Table of maximum shift of a host atom and outward shift of the neighbours for indium vacancies

In this exercise we look at 16 indium vacancies. Their maximum shift of a host atom and outward shift of the neighbours were calculated with SevenNet-l3i5+D3(BJ), using SevenNet, and are listed in the table.

| crystal | crystal structure | defect | max. shift of a host atom (Å) | mean outward shift of neighbours (Å) |
|---|---|---|---|---|
| GaIn3Te2Se2 | P3m1 | In vacancy (site 1 of 3), cell of 31 atoms | 1.346 | -0.75 |
| Ga2In4As3P3 | Cm | In vacancy (site 4 of 4), cell of 23 atoms | 0.528 | -0.33 |
| AlGaInN3 | P3m1 | In vacancy (site 2 of 2), cell of 35 atoms | 0.199 | 0.00 |
| Al2InN3 | Cm | In vacancy (site 2 of 2), cell of 35 atoms | 0.257 | 0.09 |
| GaInCu2O4 | Pmma | In vacancy, cell of 31 atoms | 0.087 | 0.05 |
| Ga3In2Sb5 | R3m | In vacancy (site 2 of 2), cell of 29 atoms | 0.463 | -0.45 |
| In5Sb3As2 | R3m | In vacancy (site 4 of 5), cell of 29 atoms | 0.430 | -0.43 |
| InS | R3m | In vacancy (site 2 of 2), cell of 27 atoms | 1.328 | -0.77 |
| InSb | zinc blende | In vacancy, cell of 31 atoms | 0.448 | -0.45 |
| In2SeS | Cm | In vacancy (site 1 of 6), cell of 35 atoms | 1.499 | -0.43 |
| Ga2In2Se3S | P3m1 | In vacancy (next to 1 In and 3 Se), cell of 31 atoms | 1.322 | -0.12 |
| AlInO3 | R3c | In vacancy, cell of 39 atoms | 0.136 | 0.13 |
| AlInCu2O4 | P-3m1 | In vacancy, cell of 31 atoms | 0.180 | 0.04 |
| GaInSe2 | P-6m2 | In vacancy, cell of 31 atoms | 1.345 | -0.82 |
| GaInS2 | P-6m2 | In vacancy, cell of 31 atoms | 1.347 | -0.80 |
| Ga4In2SbAs5 | P3m1 | In vacancy (next to 4 As), cell of 35 atoms | 0.482 | -0.45 |

On the whole, the maximum shift of a host atom is smaller where the outward shift of the neighbours is larger. Compare the In vacancy in In2SeS with the In vacancy in InS. The outward shift of the neighbours of the In vacancy in In2SeS is larger (-0.43 Å against -0.77 Å), while its maximum shift of a host atom is larger (1.499 Å against 1.328 Å). A second exception involves the In vacancy in Ga2In2Se3S and the In vacancy in InSb. The In vacancy in Ga2In2Se3S has the larger outward shift of the neighbours (-0.12 Å against -0.45 Å), yet its maximum shift of a host atom of 1.322 Å is larger than the 0.448 Å found for the In vacancy in InSb. For the 4 crystals that contain aluminium, the outward shift of the neighbours averages 0.07 Å. The other crystals average -0.48 Å.